Crystals that contain molybdenum compared by density of states near the Fermi level and formation energy

For 12 crystals that contain molybdenum, the density of states near the Fermi level and formation energy were calculated with r2SCAN, using GPAW 26.7.0. The results are collected in the table that follows. Mean atomic masses follow from the chemical formulas and are therefore not computed quantities.

| crystal | structure | DOS within 0.2 eV of the Fermi level (states/eV per atom) | formation energy (eV/atom) | mean atomic mass (u) |
|---|---|---|---|---|
| NbMoN2 | P6_3/mmc | 0.273 | -0.8950 | 54.22 |
| VMoB2 | Amm2 | 0.440 | -0.7248 | 42.13 |
| Al3NiPtMo | Amm2 | 0.537 | -0.5842 | 71.78 |
| Ta3MoC4 | Pm-3m | 0.400 | -0.5208 | 85.86 |
| NbRh6Mo | P-6m2 | 0.698 | -0.4152 | 100.79 |
| WMoN2 | Pmma | 0.417 | -0.3733 | 76.95 |
| NbMo3N4 | P4/mmm | 0.688 | -0.3541 | 54.60 |
| TiNi3Ru3Mo | P4mm | 0.722 | -0.1820 | 77.89 |
| Pd8Mo | I4/mmm | 0.821 | -0.0977 | 105.26 |
| WMo | Cmme | 0.493 | 0.0054 | 139.90 |
| NbMoSi2 | R-3m | 0.829 | 0.0173 | 61.26 |
| MoSn | P2_13 | 0.903 | 0.2590 | 107.33 |

Crystals with a higher density of states near the Fermi level tend, on the whole, to have a higher formation energy as well. One departure from the rule concerns Al3NiPtMo and WMoN2. Although Al3NiPtMo has the higher density of states near the Fermi level (0.537 states/eV per atom, compared with 0.417 states/eV per atom), its formation energy of -0.5842 eV/atom is lower than the -0.3733 eV/atom of WMoN2.

Of all the entries, MoSn shows the highest formation energy and NbMoN2 the lowest: 0.2590 eV/atom against -0.8950 eV/atom. Separating out the 3 crystals that contain nitrogen gives an average formation energy of -0.5408 eV/atom for this group and -0.2492 eV/atom for all others.